This table lists the lattice thermal conductivities at 300 K of 6 crystals of space group R3m that contain sulfur. The values were calculated with PET-MAD-S 1.6 in UPET 0.3.1. The mean atomic mass is not a calculated result. It follows directly from the chemical formula.

```
crystal,mean atomic mass (u),lattice thermal conductivity at 300 K (W/(m K))
ZnBeS2,34.6,29
MgZnSeS,50.2,18
Zn5Cd2S7,55.4,9
CuGeAsS,60.8,10
ZnCdSeS,72.2,10
ZnHgSeS,94.3,2
```

When the mean atomic mass is higher, the lattice thermal conductivity at 300 K is usually lower. The trend does not hold for ZnCdSeS and Zn5Cd2S7. ZnCdSeS has a mean atomic mass of 72.2 u, while Zn5Cd2S7 has 55.4 u. However, ZnCdSeS has a lattice thermal conductivity at 300 K of 10 W/(m K), which is higher than the 9 W/(m K) of Zn5Cd2S7. Among these crystals, the lattice thermal conductivity at 300 K is highest for ZnBeS2, with 29 W/(m K). It is lowest for ZnHgSeS, with 2 W/(m K).